# Table of density of states near the Fermi level, density and mean nearest-neighbour distance: crystals that contain platinum

Using VASP 6.6.1 at the r2SCAN level, I obtained the density of states near the Fermi level, density and mean nearest-neighbour distance of 20 crystals that contain platinum, as listed below.

```
crystal              DOS within 0.2 eV of the Fermi level (states/eV per atom)  density (g/cm³)  mean nearest-neighbour distance (Å)
Al4CoPt (P4/mmm)                                                           0.4              6.3                                 2.48
CoPtSi4 (P4/mmm)                                                           0.2              7.2                                 2.34
Al4NiCu2Pt (Pmmm)                                                          0.2              7.8                                 2.55
Al3Ni2Pt (Fmm2)                                                            0.4              8.2                                 2.42
CoPd2PtSi4 (Pm)                                                            0.3              8.6                                 2.36
Al3Ni4Pt (Im-3m)                                                           0.5              8.8                                 2.51
PtS (zinc blende)                                                          0.9              9.7                                 2.33
TiPt3Si4 (Pm)                                                              0.5             10.1                                 2.45
Al3NiPtIr (P4mm)                                                           0.3             11.1                                 2.55
Ni2AuPtSi2 (P3m1)                                                          0.4             11.2                                 2.32
MgPt (CsCl type)                                                           0.5             11.8                                 2.71
Ga2PdPt (P4/mmm)                                                           0.3             12.4                                 2.68
MnFe2NiPt2 (P4/mmm)                                                        0.7             12.7                                 2.60
Pt2SiGe (P4/mmm)                                                           0.4             13.1                                 2.63
MnPt2Sn (Heusler)                                                          0.4             14.1                                 2.78
AgPt (CsCl type)                                                           1.1             15.5                                 2.77
Pt6Si2Pb (P-6)                                                             0.2             16.5                                 2.52
NiPtIr2 (Pmmm)                                                             1.2             19.3                                 2.62
Pt6RhIr (P-6m2)                                                            1.8             20.1                                 2.72
TaPt3 (Pmmn)                                                               0.5             20.3                                 2.78
```

Although Pt2SiGe and NiPtIr2 have nearly equal mean nearest-neighbour distances, 2.63 Å and 2.62 Å, their densities of 13.1 g/cm³ and 19.3 g/cm³ are clearly different. In most cases, the crystal with the larger mean nearest-neighbour distance also has the higher density.

The tendency does not hold for Al4NiCu2Pt and Ni2AuPtSi2: although the mean nearest-neighbour distance of Al4NiCu2Pt (2.55 Å) is larger than that of Ni2AuPtSi2 (2.32 Å), the density of Al4NiCu2Pt (7.8 g/cm³) is lower than that of Ni2AuPtSi2 (11.2 g/cm³). A further exception is MgPt against Pt6Si2Pb: MgPt has the larger mean nearest-neighbour distance (2.71 Å versus 2.52 Å), but its density is lower, at 11.8 g/cm³ compared with 16.5 g/cm³.